## Bulk modulus, Young's modulus and elastic constant C44 for a set of crystals of two elements

This table gives calculated values of bulk modulus, Young's modulus and elastic constant C44 for 6 crystals of two elements. The calculations were done with revPBE in ABINIT.

| crystal | structure | bulk modulus (GPa) | Young's modulus (GPa) | C44 (GPa) |
|---|---|---|---|---|
| MgO | rock salt | 140 | 261.81 | 137.7 |
| AlIr | CsCl type | 227 | 239.82 | 127.0 |
| AlRh | CsCl type | 188 | 230.06 | 105.8 |
| MgSe | rock salt | 57 | 95.88 | 41.1 |
| ZnSe | zinc blende | 50 | 66.94 | 35.3 |
| ZnTe | zinc blende | 40 | 53.50 | 27.4 |

The highest elastic constant C44 in this table is that of MgO, 137.7 GPa, while the lowest is that of ZnTe, 27.4 GPa. The ranking by Young's modulus matches the ranking by elastic constant C44 exactly.